### Crystals of three elements: computed net spin moment per atom and band gap

Below are the net spin moment per atom and band gap of 6 crystals of three elements. These were computed, not measured. We used HSE06 as run in VASP 6.6.1. We did not relax the structures here. That had been done earlier with PBE. We did not calculate the mean atomic mass. We read it off the chemical formula.

```
crystal         structure  mean atomic mass (u)  net moment per atom (μB)  band gap (eV)
MnClF        half-Heusler                  36.5                       1.7            5.2
TbVO4            I4_1/amd                  45.6                       1.0            3.5
LaFeO3               P3m1                  48.6                       1.0            2.5
CuWO4                 P-1                  51.9                       0.2            2.8
YFeO3                R-3c                  38.5                       0.0            3.5
KNiF3    cubic perovskite                  31.0                       0.0            6.2
```

Band gap and mean atomic mass tended to move in opposite directions. A larger band gap usually came with a lower mean atomic mass. Compare CuWO4 with LaFeO3. The band gap of CuWO4 was 2.8 eV, that of LaFeO3 was 2.5 eV. The mean atomic mass came to 51.9 u and 48.6 u. So the mean atomic mass of CuWO4 was higher, against the tendency. The band gap was largest for KNiF3 (6.2 eV) and smallest for LaFeO3 (2.5 eV).